### Crystals that contain germanium: density, formation energy and volume per atom

This table collects calculated density, formation energy and volume per atom for 8 crystals that contain germanium, obtained with PBEsol in GPAW. The mean atomic mass in the table is not a calculated result but follows directly from the formula.

```
crystal      structure  density (g/cm³)  formation energy (eV/atom)  mean atomic mass (u)  volume per atom (Å³)
Ge4SnC            P3m1             5.56                        0.53                  70.2                20.960
TaSiGe4Pb2       P-42m             7.07                        0.49                 114.2                26.822
Ge2Sn3C             Cm             5.97                        0.45                  85.6                23.788
Ge15Sn            P3m1             5.30                        0.02                  75.5                23.637
LiFe6SiGe3         R3m             7.31                       -0.27                  53.5                12.143
Ni4SiGe         Pmn2_1             8.38                       -0.48                  55.9                11.082
Pd2Ru2Si3Ge         Pm             8.36                       -0.58                  71.5                14.201
GeO2             I-42d             3.60                       -1.63                  34.9                16.092
```

TaSiGe4Pb2 has the largest volume per atom in the table, 26.822 Å³, and Ni4SiGe has the smallest, 11.082 Å³. The volume per atom and the mean atomic mass tend to rise together: a larger volume per atom usually goes with a higher mean atomic mass. GeO2 and Ni4SiGe break the pattern. The volume per atom is 16.092 Å³ for GeO2 and 11.082 Å³ for Ni4SiGe, yet the mean atomic mass of GeO2, 34.9 u, is lower than the 55.9 u of Ni4SiGe.